For 10 crystals of space group Pmmm that contain silicon, the volumes per atom were computed at the PBEsol level with VASP. The results are collected in the table. Mean atomic masses are obtained from the formulas alone and were not calculated.

| crystal | volume per atom (Å³) | mean atomic mass (u) |
|---|---|---|
| Ag3Pt3Si2 | 15.1 | 120.63 |
| Zr2TaWSi4 | 16.1 | 82.45 |
| HfVSi2 | 14.8 | 71.40 |
| Ti3NbSi2Ge2 | 15.2 | 54.74 |
| NiPd3Si8 | 15.2 | 50.22 |
| ZrVSi2 | 15.1 | 49.58 |
| SiSn3O8 | 11.2 | 42.68 |
| Co2NiRuSi8 | 13.2 | 41.86 |
| TiVSi2 | 13.4 | 38.74 |
| Si2GeSnO8 | 9.3 | 31.29 |

Among the crystals listed, Zr2TaWSi4 has the largest volume per atom, at 16.1 Å³, and Si2GeSnO8 the smallest, at 9.3 Å³. Crystals with a higher mean atomic mass tend to have a larger volume per atom as well. Against this trend, the volume per atom of Ag3Pt3Si2 (15.1 Å³) is smaller than that of Ti3NbSi2Ge2 (15.2 Å³), even though the mean atomic mass of Ag3Pt3Si2 (120.63 u) is higher than that of Ti3NbSi2Ge2 (54.74 u). A further exception is given by HfVSi2 and NiPd3Si8. The mean atomic mass of HfVSi2 (71.40 u) is higher than that of NiPd3Si8 (50.22 u), yet the volume per atom of HfVSi2 (14.8 Å³) is smaller than that of NiPd3Si8 (15.2 Å³). Along TiVSi2 13.4 Å³, ZrVSi2 15.1 Å³, HfVSi2 14.8 Å³, where only one element changes down a group of the periodic table, the volume per atom neither rises nor falls consistently.

Whether each of these crystals can actually be made is not shown by such calculations, and some are known only on paper.